Table of c-axis Drude plasma energy and mean nearest-neighbour distance for crystals of space group P3m1

For 8 crystals of space group P3m1, the c-axis Drude plasma energy and mean nearest-neighbour distance given here come from PBEsol calculations run in VASP 6.6.1.

```
crystal   c-axis Drude plasma energy (eV)  mean nearest-neighbour distance (Å)
CuAgSn2                             8.485                               2.7342
Ga2Cu3Ag                            7.850                               2.5781
CuAgPdBi                            6.782                               2.6949
Zr2TaC2N                            5.002                               2.2497
AlPtIr                              2.938                               2.5322
NbWCN                               1.715                               2.1864
Si5C                                1.458                               2.1244
Al3SbN2                             0.974                               2.0390
```

The c-axis Drude plasma energy ranges from 0.974 eV for Al3SbN2 to 8.485 eV for CuAgSn2. A larger mean nearest-neighbour distance generally goes with a higher c-axis Drude plasma energy across these crystals. Compare CuAgPdBi with Ga2Cu3Ag: the mean nearest-neighbour distance is 2.6949 Å against 2.5781 Å, while the c-axis Drude plasma energy is 6.782 eV against 7.850 eV, so the c-axis Drude plasma energy of CuAgPdBi is lower despite its larger mean nearest-neighbour distance.